Here we have 14 crystals that contain strontium, and the table gives their mean nearest-neighbour distances as we calculate them with PBE+U in SIESTA. The mean atomic mass in the table doesn't come from the calculations. We get it straight from the formula.

| crystal | mean atomic mass (u) | mean nearest-neighbour distance (Å) |
|---|---|---|
| SrCaTi2O6 (Fm-3m) | 32 | 2.13 |
| SrCaTi2O6 (Imm2) | 32 | 2.07 |
| SrTiO3 (cubic perovskite) | 37 | 2.15 |
| SrTiO3 (I4/mcm) | 37 | 2.12 |
| SrTi2SnO6 (P4mm) | 40 | 2.10 |
| Sr3Ti2SnO9 (P4/mmm) | 41 | 2.15 |
| Sr3HfTi2O9 (P4/mmm) | 45 | 2.15 |
| SrTi2PbO6 (Pmm2) | 49 | 2.11 |
| BaSrVSnO6 (P3m1) | 49 | 2.15 |
| Sr2HfTiO6 (Fm-3m) | 50 | 2.17 |
| Sr2HfTiO6 (P4/mmm) | 50 | 2.16 |
| BaSrZr2O6 (Amm2) | 50 | 2.23 |
| Sr2TiPbO6 (I4/m) | 53 | 2.14 |
| BaSrHf2O6 (Cmmm) | 68 | 2.23 |

When the mean nearest-neighbour distance goes up, the mean atomic mass mostly goes up with it. SrTiO3 (cubic perovskite) breaks this: its mean nearest-neighbour distance is 2.15 Å against 2.11 Å for SrTi2PbO6, so it has the larger mean nearest-neighbour distance, yet its mean atomic mass of 37 u is lower than the 49 u of SrTi2PbO6.